## Data: distance to the site's neighbours and change in volume per atom of point defects in crystals that contain indium

The following 11 point defects in crystals that contain indium are listed with their distance to the site's neighbours and change in volume per atom, as calculated in the unnamed plane-wave code with r2SCAN.

| crystal | crystal structure | defect | mean distance to neighbours (Å) | change in volume (%) |
|---|---|---|---|---|
| In2Au | antifluorite | 12.5% Ag | 2.85 | -1.682 |
| AlGa2InAs4 | P-4m2 | Ge-doped, cell of 32 atoms | 2.51 | -0.305 |
| InAgSe2 | I-42d | As-doped, cell of 40 atoms | 2.58 | -0.217 |
| In3Ag2Au3Pd4 | Imm2 | 16.7% Hg | 2.91 | 0.025 |
| In | I4/mmm | Pb-doped, cell of 27 atoms | 3.37 | 0.692 |
| InSb | zinc blende | Zr-doped, cell of 32 atoms | 2.84 | 0.706 |
| In2SnBi2 | C2/m | Tl-doped, cell of 30 atoms | 3.22 | 0.869 |
| In3As2P | Pmm2 | Ge-doped, cell of 24 atoms | 2.61 | 0.991 |
| In6SbAsP4 | C222 | Sn-doped, cell of 24 atoms | 2.68 | 1.184 |
| InN | zinc blende | P-doped, cell of 32 atoms | 2.45 | 3.217 |
| Ga2InAs3 | Cm | 25% Sn, +0.8% biaxial strain in the (10-10) plane | 2.67 | 4.378 |

Distance to the site's neighbours ranges from 2.45 Å for P-doped InN to 3.37 Å for Pb-doped In. Change in volume per atom and distance to the site's neighbours show no clear relation in this table. Mean distance to the site's neighbours: 2.62 Å for the 4 crystals that contain arsenic, 2.89 Å for the rest.